Table of density of states near the Fermi level, distance to the site's neighbours and change in volume per atom for point defects in crystals that contain gold

The table lists the density of states near the Fermi level, distance to the site's neighbours and change in volume per atom of 9 point defects in crystals that contain gold, calculated with r2SCAN in GPAW.

| crystal | crystal structure | defect | DOS within 0.4 eV of the Fermi level (states/eV per atom) | mean distance to neighbours (Å) | change in volume (%) |
|---|---|---|---|---|---|
| MgAu2 | I4/mmm | 20% Zn | 0.27 | 2.8290 | -1.22 |
| LiAu3 | Cu3Au type | 25% Pd | 0.28 | 2.8889 | 1.10 |
| CuAu3 | Cu3Au type | Zn-doped, cell of 32 atoms | 0.29 | 2.8647 | 0.38 |
| InAu3 | Pmmn | 25% Sn | 0.31 | 2.9935 | 0.64 |
| MgGaAu | P-62m | 16.7% In | 0.33 | 2.8689 | 3.92 |
| AuSn | NiAs type | 12.5% Si | 0.35 | 2.6559 | -2.79 |
| AuSb2 | Pa-3 | 12.5% Zn | 0.38 | 2.7842 | -0.47 |
| TiAu4 | I4/m | 25% V | 0.47 | 2.8892 | 0.14 |
| Ti3Au | Pm-3n | 25% Ag | 1.05 | 2.8592 | 0.33 |

The largest distance to the site's neighbours in the table belongs to InAu3 with 25% Sn, 2.9935 Å, the smallest to AuSn with 12.5% Si, 2.6559 Å. As a rule, where the change in volume per atom is larger, the distance to the site's neighbours is larger too. Compare Zn-doped CuAu3 with TiAu4 with 25% V: change in volume per atom 0.38 % against 0.14 %, distance to the site's neighbours 2.8647 Å against 2.8892 Å. The change in volume per atom of Zn-doped CuAu3 is larger, and still its distance to the site's neighbours is smaller.